Here we look at 18 crystals of space group Pc. Their maximum atomic spin moment and volume per atom were calculated with PBE+U, using VASP, and are given in the table.

| crystal | max. spin moment of an atom (μB) | volume per atom (Å³) |
|---|---|---|
| Na2NiSiO4 | 1.80 | 13.01 |
| Rb6TiCrO7 | 1.95 | 21.84 |
| NaCoGe3O8 | 3.05 | 15.33 |
| SrMn2F10 | 2.92 | 16.44 |
| V2Ag3AuO6 | 1.09 | 13.81 |
| LiFe2OF5 | 4.32 | 11.36 |
| Co3RhO6 | 2.43 | 10.08 |
| LaNbMn2O6 | 4.63 | 12.84 |
| FeNiAs2O8 | 4.26 | 17.09 |
| ScMnAl2O6 | 3.89 | 10.08 |
| RbK5Cr2O7 | 1.94 | 19.68 |
| V3O5F | 1.88 | 10.75 |
| LiFeAgF4 | 3.78 | 12.84 |
| Ca2FeNi3O8 | 4.27 | 11.82 |
| MnCu2GeO4 | 4.57 | 14.17 |
| Li3Fe2Si2O8 | 4.25 | 11.88 |
| CoAg2GeO4 | 2.69 | 14.32 |
| V2NiO3F3 | 1.93 | 11.35 |

The maximum atomic spin moment ranges from 1.09 μB for V2Ag3AuO6 up to 4.63 μB for LaNbMn2O6. We looked for a link between the volume per atom and the maximum atomic spin moment, but in this table there is no clear one.

The 3 crystals that contain vanadium have a mean maximum atomic spin moment of 1.63 μB, compared with 3.38 μB for the others. MnCu2GeO4 and CoAg2GeO4 have nearly the same volume per atom (14.17 Å³ and 14.32 Å³), but their maximum atomic spin moments are clearly different (4.57 μB and 2.69 μB). These results do not tell us if all the crystals can be made in practice. Some of them have only been described on paper.